### Values of minimum direct gaps in a set of crystals that contain mercury

For 7 crystals that contain mercury, the minimum direct gaps were calculated with PBEsol+D3 using GPAW, and the results are collected below. Lattice parameters and atomic positions were fixed at the values from a PBE relaxation. The mean atomic mass is taken from the formulas. It is not an output of the calculations.

```
crystal	structure	minimum direct gap (eV)	mean atomic mass (u)
Zn7HgS8	P3m1	1.4	57.17
MgZn2HgS4	P3m1	0.8	60.49
Zn2CdHgS4	P3m1	0.5	71.50
Mg2CdHgSe4	Pmm2	0.8	84.69
CaHgI2F2	R-3m	2.5	88.74
CdHgPCl	Pmm2	1.1	94.86
Hg2As3I	C2/c	0.7	125.47
```

Values of minimum direct gap range from 0.5 eV for Zn2CdHgS4 to 2.5 eV for CaHgI2F2. The values of mean atomic mass scatter without a clear dependence on minimum direct gap.